Results for point defects in crystals that contain oxygen: distance to the site's neighbours and change in volume per atom

For 11 point defects in crystals that contain oxygen, the distance to the site's neighbours and change in volume per atom were calculated with PET-OMat-S using UPET. The results are tabulated below.

```
crystal    crystal structure                      defect  mean distance to neighbours (Å)  change in volume (%)
Mg2SnO4                 Imma  Cu-doped, cell of 28 atoms                           2.0391                   0.0
Sr2FeClO3             P4/nmm                     8.33% N                           1.8050                   0.1
BaSrTi2O6               I4mm                     16.7% N                           2.0425                   0.1
CoPdO2                  R-3m  Al-doped, cell of 28 atoms                           1.8997                   0.1
MgZnO2                P4/mmm  Cu-doped, cell of 32 atoms                           2.1721                   0.2
CuScO2              P6_3/mmc  Hf-doped, cell of 32 atoms                           2.0993                   0.5
La2Ti2O7               Fd-3m  Sn-doped, cell of 44 atoms                           2.0985                   1.2
Hf2SiGeO8              I-4m2  Ta-doped, cell of 48 atoms                           1.8389                   1.3
TiSiO4                    P2  Cl-doped, cell of 36 atoms                           2.3727                   2.6
VAg3O4                  C2/c  Cl-doped, cell of 32 atoms                           2.2900                   3.7
BaSrZr2O6               Imm2                    16.7% Cl                           2.6692                  11.2
```

- The largest distance to the site's neighbours in the table belonged to BaSrZr2O6 with 16.7% Cl (2.6692 Å), the smallest to Sr2FeClO3 with 8.33% N (1.8050 Å).
- The distance to the site's neighbours mostly rose with the change in volume per atom across the table.
- An exception appeared between Ta-doped Hf2SiGeO8 and BaSrTi2O6 with 16.7% N. The change in volume per atom was 1.3 % for Ta-doped Hf2SiGeO8 and 0.1 % for BaSrTi2O6 with 16.7% N, but the distance to the site's neighbours was 1.8389 Å and 2.0425 Å, so the distance to the site's neighbours of Ta-doped Hf2SiGeO8 was smaller.